For this exercise we take 17 crystals of space group Imm2 that contain nitrogen and tabulate their density, minimum optical phonon frequency and bulk modulus. Every value was calculated with PET-OMAD-S, using UPET.

| crystal | density (g/cm³) | min. optical phonon at Γ (cm⁻¹) | bulk modulus (GPa) |
|---|---|---|---|
| Al2GaSb2N | 4.938 | 60.19 | 69.37 |
| Al2In3Sb3N2 | 5.787 | 20.31 | 73.51 |
| In5P3N2 | 5.537 | 51.73 | 81.23 |
| Al2GaAs2N | 4.397 | 90.58 | 86.45 |
| Al2GaP2N | 3.306 | 130.63 | 99.98 |
| GaIn2AsN2 | 6.358 | 74.29 | 101.27 |
| Al2InAsN2 | 4.944 | 96.83 | 120.15 |
| GaIn4N5 | 6.799 | 75.10 | 137.30 |
| B5P3N2 | 3.190 | 238.43 | 211.62 |
| Zr4HfCN4 | 8.540 | 112.14 | 233.51 |
| Ti2RuMoN2 | 7.789 | 162.52 | 238.87 |
| ZrHfNbN3 | 9.973 | 119.00 | 260.32 |
| Hf2NbCN2 | 11.952 | 126.99 | 262.33 |
| TiVW2N2 | 11.991 | 128.23 | 263.03 |
| Ti2MoCN2 | 6.643 | 171.66 | 269.20 |
| Ti5Mo2C3N4 | 6.435 | 87.82 | 277.97 |
| VWN2 | 11.774 | 261.03 | 346.11 |

Of all the crystals listed, TiVW2N2 has the highest density (11.991 g/cm³) and B5P3N2 the lowest (3.190 g/cm³). As a general tendency, where the density is higher, the bulk modulus is higher too.

Compare Al2In3Sb3N2 with B5P3N2: Al2In3Sb3N2 has the higher density, 5.787 g/cm³ as against 3.190 g/cm³, and yet its bulk modulus (73.51 GPa) is lower than that of B5P3N2 (211.62 GPa). A near match in density between GaIn2AsN2 and Ti5Mo2C3N4 (6.358 g/cm³ against 6.435 g/cm³) does not carry over to the bulk modulus, which is 101.27 GPa for GaIn2AsN2 and 277.97 GPa for Ti5Mo2C3N4.